## Table of lattice parameter c, formation energy and volume per atom for crystals of space group Fmmm that contain silicon

Each of the 9 crystals of space group Fmmm that contain silicon in the table was calculated with SevenNet-0 in SevenNet, and the columns give the resulting lattice parameter c, formation energy and volume per atom.

\begin{tabular}{lrrr}
\hline
crystal & c (Å) & formation energy (eV/atom) & volume per atom (Å³) \\
\hline
ZrSiO4 & 15.378 & -2.932 & 24.577 \\
HfSiO4 & 15.126 & -3.048 & 23.958 \\
SnSiO4 & 15.085 & -2.002 & 23.336 \\
TiSiO4 & 14.264 & -2.930 & 21.552 \\
SiGeO4 & 13.518 & -2.187 & 19.680 \\
NbW2Si6 & 13.786 & -0.419 & 14.171 \\
TaW2Si6 & 13.747 & -0.398 & 14.098 \\
W2MoSi6 & 13.698 & -0.466 & 13.681 \\
VW2Si6 & 13.576 & -0.436 & 13.417 \\
\hline
\end{tabular}

Most crystals with a larger lattice parameter c also show a larger volume per atom, although the pattern is not strict. TaW2Si6 has a larger lattice parameter c than SiGeO4 (13.747 Å against 13.518 Å), yet its volume per atom is smaller: 14.098 Å³ against 19.680 Å³. For the 5 crystals that contain oxygen, the mean lattice parameter c comes to 14.674 Å. The remaining crystals average 13.702 Å. The largest lattice parameter c in the table belongs to ZrSiO4 (15.378 Å), the smallest to SiGeO4 (13.518 Å). Almost the same lattice parameter c (13.518 Å for SiGeO4, 13.576 Å for VW2Si6) goes with a clearly different volume per atom (19.680 Å³ against 13.417 Å³).